For this exercise we calculated the formation energy and elastic constant C33 of 15 crystals of space group P4/mmm that contain ruthenium with SevenNet-l3i5, using SevenNet, and collected the results in the table.

```
crystal,formation energy (eV/atom),C33 (GPa)
La2TiRuO6,-2.6052,271.3
Ca2TiRuO6,-2.3802,264.5
Sr2NbRuO6,-2.3247,272.6
Ba3TaRu2O9,-2.1748,174.8
KCeRu2O6,-1.6771,320.6
NbRuPb2O6,-1.4901,292.1
BaRu2SnO6,-1.2600,201.3
Al2CoRu,-0.6615,287.9
TiTaRu2,-0.5829,300.9
NbAlRu2,-0.5398,413.8
Al5Cu3Ru2,-0.4685,177.9
Ti2CuRu,-0.4540,188.8
V2MnRu,-0.3359,424.9
Cr6PdRuN2,-0.2819,391.6
Cr2FeRuN,-0.1527,148.7
```

The elastic constant C33 ranges from 148.7 GPa for Cr2FeRuN to 424.9 GPa for V2MnRu. Knowing the formation energy of a crystal here tells us little about its elastic constant C33.